Results for crystals that contain germanium: volume per atom and minimum direct gap

For 8 crystals that contain germanium, I calculated the volume per atom and minimum direct gap with LDA in CP2K, and the results are in the table below.

| crystal | volume per atom (Å³) | minimum direct gap (eV) |
|---|---|---|
| Si5Ge6Sn (Pmm2) | 21.6 | 0.2 |
| Si3Ge12Sn (Pm) | 22.0 | 0.2 |
| Si5Ge7 (Cm) | 20.8 | 0.3 |
| GeC (P3m1) | 11.4 | 3.5 |
| TiGeO4 (Pmn2_1) | 9.6 | 1.6 |
| Si7Ge (Pm) | 19.8 | 0.3 |
| Si11Ge (Cm) | 19.7 | 0.6 |
| GeCO4 (F-43m) | 14.5 | 4.0 |

Looking at volume per atom, Si3Ge12Sn comes out highest at 22.0 Å³ and TiGeO4 lowest at 9.6 Å³. Broadly speaking, a crystal with a larger volume per atom has a smaller minimum direct gap, but the pattern is not strict. Compare GeCO4 with TiGeO4. The volume per atom of GeCO4 is larger (14.5 Å³ against 9.6 Å³), and still its minimum direct gap of 4.0 eV is larger than that of TiGeO4, which is 1.6 eV. A mean volume per atom of 20.8 Å³ holds for the 5 crystals that contain silicon, compared with 11.8 Å³ for the others.